### Surface energy, ionisation energy, mean nearest-neighbour distance and band gap across films with (110) faces that contain oxygen

Here we have 12 films with (110) faces that contain oxygen, and the table gives their surface energy, ionisation energy, mean nearest-neighbour distance and band gap as we calculate them with PBEsol in VASP.

| crystal | crystal structure | film | surface energy (J/m²) | ionisation energy (eV) | mean nearest-neighbour distance (Å) | band gap (eV) |
|---|---|---|---|---|---|---|
| CdO(110) | zinc blende | 7.2 Å | 0.808 | 5.816 | 2.1305 | 0.63 |
| MgZnO2(110) | P4/mmm | 10.6 Å | 0.867 | 4.555 | 2.1113 | 1.26 |
| Mg4ZnO5(110) | I4/mmm | 6.3 Å | 0.959 | 4.859 | 2.0957 | 2.51 |
| MgO(110) | rock salt | 17.9 Å | 2.356 | 4.674 | 2.0697 | 2.18 |
| LiInO2(110) | I4_1/amd | 4.6 Å | 1.600 | 5.037 | 2.0228 | 1.09 |
| Mg2ZnSnO4(110) | I4mm | 6.5 Å | 0.475 | 4.498 | 2.0155 | 1.84 |
| ZrO2(110) | I4_1/amd | 5.7 Å | 1.451 | 6.705 | 1.9633 | 3.91 |
| ZnO(110) | zinc blende | 4.8 Å | 1.082 | 5.893 | 1.8896 | 1.48 |
| TiO2(110) | rutile | 6.5 Å | 0.438 | 7.534 | 1.8482 | 2.37 |
| LaVO4(110) | I4_1/amd | 10.5 Å | 0.675 | 7.202 | 1.8289 | 2.90 |
| Sc2Si2O7(110) | C2/m | 5.1 Å | 1.043 | 6.987 | 1.7088 | 3.69 |
| SiO2(110) | I-42d | 7.1 Å | 2.045 | 8.095 | 1.5851 | 3.60 |

Of all these crystals, Mg2ZnSnO4(110) shows the lowest ionisation energy at 4.498 eV, while SiO2(110) reaches 8.095 eV, the highest ionisation energy here. When the ionisation energy goes up, the mean nearest-neighbour distance mostly goes down. Not every pair follows it. CdO(110) has an ionisation energy of 5.816 eV and Mg2ZnSnO4(110) one of 4.498 eV, but the mean nearest-neighbour distance of CdO(110) is 2.1305 Å, which is larger than the 2.0155 Å of Mg2ZnSnO4(110). If we split the table, the 4 crystals that contain magnesium average 4.646 eV in ionisation energy, while the rest average 6.659 eV.